These are calculated values, not measured ones: volume per atom and elastic constant C12 for 9 crystals of space group R3c, computed with rigid-ion Morse using LAMMPS.

```
crystal,volume per atom (Å³),C12 (GPa)
ZnSiO3,8.85,166.59
MgSiO3,8.90,174.92
ScAlO3,10.04,170.74
MgTiO3,10.29,127.00
NiSnO3,11.07,118.69
CoSnO3,11.24,107.46
ZrZnO3,11.54,114.26
MnSnO3,11.81,104.62
ZrMnO3,12.36,107.98
```

ZrMnO3 has the largest volume per atom in the table at 12.36 Å³, and ZnSiO3 the smallest volume per atom at 8.85 Å³. The volume per atom and the elastic constant C12 tend to move in opposite directions in this table. MgSiO3 and ZnSiO3 go against this: the volume per atom of MgSiO3 is larger (8.90 Å³ against 8.85 Å³), yet its elastic constant C12 is higher (174.92 GPa against 166.59 GPa).